This table contains 6 sheets that contain zirconium together with their minimum direct gap, energy above the bulk and layer spacing, each calculated with optB88-vdW as implemented in CP2K.

| crystal | form | minimum direct gap (eV) | energy above the bulk (J/m²) | layer spacing (Å) |
|---|---|---|---|---|
| ZrHfS4 | 3 layers | 1.10 | 0.424 | 5.829 |
| ZrHf2S6 | 2 layers | 1.64 | 0.407 | 5.834 |
| Zr2PtSnS8 | 2 layers | 1.06 | 0.388 | 5.752 |
| ZrHfSe2S2 | 2 layers | 0.72 | 0.387 | 6.058 |
| ZrIN | 2 layers | 1.85 | 0.324 | 10.587 |
| ZrNCl | 2 layers | 2.15 | 0.324 | 9.215 |

In general, the layer spacing is smaller where the energy above the bulk is higher. One deviation concerns ZrHfS4 and Zr2PtSnS8: with 0.424 J/m² against 0.388 J/m², ZrHfS4 has the higher energy above the bulk, yet its layer spacing, 5.829 Å, is larger than the 5.752 Å of Zr2PtSnS8. Averaged over the 3 crystals that contain hafnium, the energy above the bulk is 0.406 J/m², while the other crystals give a mean of 0.345 J/m².